Below are the mean nearest-neighbour distance and band gap of 6 crystals of 5 elements. They come from PBEsol calculations in VASP. The mean atomic mass follows directly from the composition. It is not computed.

| crystal | mean nearest-neighbour distance (Å) | band gap (eV) | mean atomic mass (u) |
|---|---|---|---|
| Zn2Hg2TeSe2S (P3m1) | 2.493 | 0.0 | 106.19 |
| HfSiGeSnS8 (P2) | 2.266 | 0.0 | 54.53 |
| Al3Ga2In6BSb12 (P1) | 2.621 | 0.0 | 99.22 |
| LiLaTiNbO6 (F-43m) | 2.109 | 0.0 | 38.26 |
| SrCaZrMoO6 (Pmmm) | 2.155 | 0.0 | 41.09 |
| Ba2SrCaTi4O12 (I4mm) | 2.066 | 1.8 | 39.29 |

The mean nearest-neighbour distance is largest for Al3Ga2In6BSb12, at 2.621 Å, and smallest for Ba2SrCaTi4O12, at 2.066 Å. Mean atomic mass and mean nearest-neighbour distance mostly rise together. A higher mean atomic mass usually comes with a larger mean nearest-neighbour distance. An exception is Zn2Hg2TeSe2S. Its mean atomic mass of 106.19 u is higher than the 99.22 u of Al3Ga2In6BSb12. Its mean nearest-neighbour distance of 2.493 Å is smaller than the 2.621 Å of Al3Ga2In6BSb12. These calculations do not show whether all of these crystals can be made. Some exist only on paper.